The table lists 12 crystals of space group Cm. For each crystal it gives the formation energy and effective electron mass. All values were calculated with PBEsol in VASP. These results do not tell us whether every crystal here can be made. Some of them exist only on paper.

| crystal | formation energy (eV/atom) | electron mass (mₑ) |
|---|---|---|
| MgZnGe2O4 | -1.5178 | 0.6 |
| AlB3P2N2 | -0.5078 | 0.5 |
| B6PN5 | -0.8804 | 0.4 |
| Lu3AlO6 | -3.3199 | 0.4 |
| Al5GaPN5 | -1.0747 | 0.4 |
| Cd2PbTe2Se | -0.3660 | 0.3 |
| Ca2MgCd2HgO6 | -1.8119 | 0.3 |
| Mg3Zn2HgO6 | -1.8767 | 0.2 |
| YSc4GaN6 | -1.6666 | 0.2 |
| ScAlGa3InN6 | -0.7849 | 0.2 |
| Mg3Zn3Se5S | -0.9364 | 0.1 |
| NaAsSe2 | -0.4895 | 0.1 |

Of all crystals here, Cd2PbTe2Se has the highest formation energy. Its value is -0.3660 eV/atom. The lowest formation energy is that of Lu3AlO6, at -3.3199 eV/atom. There is no clear trend of the formation energy with the effective electron mass in this table. Among the crystals here, 4 contain oxygen. For these, the formation energy averages -2.1316 eV/atom. For all others it averages -0.8383 eV/atom.